Results for crystals that contain ruthenium: maximum zone-centre phonon frequency without LO shift, minimum optical phonon frequency and formation energy

Below are maximum zone-centre phonon frequency without LO shift, minimum optical phonon frequency and formation energy for 6 crystals that contain ruthenium, as obtained from calculations with PBEsol in GPAW.

```
crystal     structure  max. phonon at Γ, no LO shift (cm⁻¹)  min. optical phonon at Γ (cm⁻¹)  formation energy (eV/atom)
Al2Ru          I4/mmm                                 450.8                            252.1                       -0.65
NiRuSi   half-Heusler                                 295.0                            224.1                        0.03
Al4CuRu          I422                                 370.1                            148.6                       -0.31
Al6Ru             R-3                                 392.6                            142.0                       -0.26
RuMo          WC type                                 164.9                            140.5                        0.06
CuRu2        fluorite                                 303.8                             97.4                        1.09
```

Of all entries, CuRu2 shows the highest formation energy (1.09 eV/atom) and Al2Ru the lowest (-0.65 eV/atom). A higher formation energy mostly goes with a lower minimum optical phonon frequency in this table. Compared with Al4CuRu, NiRuSi has a higher formation energy (0.03 eV/atom against -0.31 eV/atom) but a higher minimum optical phonon frequency (224.1 cm⁻¹ against 148.6 cm⁻¹), contrary to the tendency.